All entries are calculated values: the density and mean nearest-neighbour distance of 13 crystals that contain germanium, computed with SevenNet-l3i5 using SevenNet.

```
crystal     structure  density (g/cm³)  mean nearest-neighbour distance (Å)
RuGe            P2_13            9.782                                2.472
FeCu2GeS4       I-42m            4.264                                2.295
Pd8SiGe3        P-6m2           10.001                                2.577
SiGe3O8          Immm            5.592                                1.843
MgGeAs2          R-3m            5.033                                2.699
CaCu2Ge2       I4/mmm            5.871                                2.605
Zr2HfGeO8        Pmm2            6.852                                2.024
Hf2TiGeO8        Pmm2            7.711                                1.958
MgIn2GeO6          R3            6.096                                1.995
GeSnO4        P-42_1m            6.335                                1.948
FeSiGe         I4/mmm            6.496                                2.363
HfGeN2           R-3m            8.824                                2.288
Pd3Ge      Cu3Au type           10.632                                2.787
```

No crystal in the table exceeds the mean nearest-neighbour distance of Pd3Ge (2.787 Å), and none falls below that of SiGe3O8 (1.843 Å). Within this set, the mean nearest-neighbour distance gives no useful indication of the density. A similar mean nearest-neighbour distance does not imply a similar density: Pd8SiGe3 and CaCu2Ge2 agree closely in mean nearest-neighbour distance (2.577 Å and 2.605 Å), yet their densities are 10.001 g/cm³ and 5.871 g/cm³.